# Results for films with (100) faces: ionisation energy and band gap

For 15 films with (100) faces, the ionisation energy and band gap were calculated with PBE0@PBE in GPAW 26.7.0. The results follow. Relaxation of the structures was done separately, with r2SCAN, before the present calculations.

| crystal | crystal structure | film | ionisation energy (eV) | band gap (eV) |
|---|---|---|---|---|
| Al2BAsP2(100) | Imm2 | 5.5 Å | 6.2 | 1.586 |
| Ga3As2P(100) | I-4m2 | 6.0 Å | 5.9 | 1.634 |
| B3Sb2As(100) | Imm2 | 7.2 Å | 5.6 | 1.742 |
| Mg5Te3Se2(100) | C2/m | 13.7 Å | 6.0 | 2.637 |
| Pb2SeS(100) | Pmn2_1 | 4.3 Å | 5.6 | 2.938 |
| Ag3PS4(100) | Pmn2_1 | 7.5 Å | 6.9 | 3.908 |
| MgSb2O6(100) | P4_2/mnm | 7.1 Å | 9.9 | 4.256 |
| GeO2(100) | rutile | 11.1 Å | 10.1 | 4.672 |
| HfNbNO3(100) | P2_1 | 14.9 Å | 8.2 | 4.804 |
| Li2CN2(100) | I4/mmm | 5.5 Å | 6.0 | 5.047 |
| K2HBrO(100) | P2_1/m | 19.0 Å | 6.2 | 5.698 |
| BaClF(100) | P4/nmm | 6.5 Å | 7.2 | 6.466 |
| CaSO4(100) | Cmcm | 3.5 Å | 8.8 | 7.605 |
| SiO2(100) | P4_12_12 | 7.6 Å | 9.6 | 8.285 |
| KHF2(100) | I4/mcm | 14.0 Å | 10.5 | 9.777 |

Where the ionisation energy is higher, the band gap is mostly larger too. The trend does not hold for Al2BAsP2(100) against Pb2SeS(100). Although Al2BAsP2(100) has a higher ionisation energy, 6.2 eV compared with 5.6 eV, its band gap of 1.586 eV is smaller than the 2.938 eV of Pb2SeS(100).

Likewise, the ionisation energy of MgSb2O6(100) is higher than that of K2HBrO(100) (9.9 eV against 6.2 eV), but its band gap, at 4.256 eV, is smaller than that of K2HBrO(100) (5.698 eV). With almost equal ionisation energies, 5.9 eV for Ga3As2P(100) and 6.0 eV for Li2CN2(100), the two crystals still differ markedly in band gap: 1.634 eV against 5.047 eV.